# Calculated band gaps for crystals of four elements

The table holds calculated band gaps. It covers 10 crystals of four elements. The calculations used HSE06 in VASP 6.6.1. The atomic positions and cells were relaxed with PBEsol before this step. The mean atomic mass is not a calculated result. It follows from the formula.

```
crystal             band gap (eV)  mean atomic mass (u)
Li2TiGeO5 (P4/nmm)           5.50                  23.8
Mg2ZrTiO6 (P4mm)             4.32                  28.4
SrTiAl2O6 (R32)              3.08                  28.5
ScAlGa2N4 (P2/m)             2.60                  33.4
ZrTiGe2O8 (P2/m)             2.93                  34.4
Ti4Pb2O9F2 (C2/m)            3.75                  46.3
Cd2GeSnO6 (R3)               2.56                  51.2
KScHf2O6 (Amm2)              5.32                  53.7
Al3GaSbAs3 (Imm2)            1.04                  62.1
Lu2TaNbO8 (P2)               5.14                  62.6
```

- The band gap is largest for Li2TiGeO5, 5.50 eV, and smallest for Al3GaSbAs3, 1.04 eV.
- No consistent relation between the band gap and the mean atomic mass appears in this set.
- ScAlGa2N4 and Cd2GeSnO6 have nearly the same band gap: 2.60 eV and 2.56 eV. Their mean atomic mass differs clearly: 33.4 u and 51.2 u.